The table below lists ionisation energy, band gap and electron affinity for 11 films with (11-20) faces. All values are calculated, using LDA in PySCF. I didn't relax the structures with the method used here. They had been relaxed with PBE beforehand.

| crystal | crystal structure | film | ionisation energy (eV) | band gap (eV) | electron affinity (eV) |
|---|---|---|---|---|---|
| Al5AsP4(11-20) | R3m | 5.9 Å | 5.775 | 0.31 | 5.5 |
| Al2InP3(11-20) | P3m1 | 6.0 Å | 5.663 | 0.55 | 5.1 |
| SiC2(11-20) | P3m1 | 5.9 Å | 5.367 | 0.35 | 5.0 |
| GeSn4Te4Se(11-20) | R3m | 6.6 Å | 4.944 | 0.50 | 4.4 |
| CdSnTe2(11-20) | R-3m | 4.4 Å | 5.167 | 0.77 | 4.4 |
| InSb(11-20) | wurtzite | 7.0 Å | 5.093 | 0.70 | 4.4 |
| SnC(11-20) | P3m1 | 3.6 Å | 4.448 | 0.36 | 4.1 |
| SnPb2Se2S(11-20) | P3m1 | 8.6 Å | 4.854 | 0.89 | 4.0 |
| AlInAs2(11-20) | R3m | 4.2 Å | 5.656 | 1.72 | 3.9 |
| SnPbSeS(11-20) | R3m | 4.3 Å | 5.038 | 1.24 | 3.8 |
| Pb2TeS(11-20) | R-3m | 4.4 Å | 5.141 | 1.41 | 3.7 |

Crystals with a larger band gap mostly have a smaller electron affinity. It's a tendency, not a rule. SnC(11-20) and Al2InP3(11-20) are a counterexample. With 0.55 eV against 0.36 eV, Al2InP3(11-20) has the larger band gap. But its electron affinity is larger: 5.1 eV, against 4.1 eV for SnC(11-20). Of these crystals, 3 contain lead. Their mean band gap is 1.18 eV, against 0.66 eV for the rest.